For 8 films that contain cobalt, we calculated the density of states near the Fermi level and net spin moment per atom with WC, running FLEUR. Here is what came out. Before these calculations, we relaxed all structures with PBE.

| crystal | crystal structure | film | DOS within 0.2 eV of the Fermi level (states/eV per atom) | net moment per atom (μB) |
|---|---|---|---|---|
| CoRh(11-20) | WC type | 8.0 Å | 1.48 | 1.3 |
| Co2Ni2AuPt(001) | – | 13 Å, Au at the surface | 1.31 | 0.9 |
| Co2Ni2PdPt(001) | – | 13 Å, Pd at the surface | 1.29 | 1.0 |
| CoPd(11-20) | R-3m | 8.0 Å | 1.26 | 1.1 |
| Fe2Co5(001) | – | 12 Å, Fe at the surface | 1.24 | 2.0 |
| Al2GaCo3(100) | – | 8 Å, Ga at the surface | 1.06 | 0.4 |
| Al2Co3Ge(100) | – | 8 Å, Ge at the surface | 1.00 | 0.3 |
| Fe3Co(010) | Cmmm | 8.1 Å | 0.92 | 2.4 |

At the top end of the net spin moment per atom column is Fe3Co(010) (2.4 μB), and at the bottom end is Al2Co3Ge(100) (0.3 μB). The net spin moment per atom and the density of states near the Fermi level don't seem to be connected in any clear way here.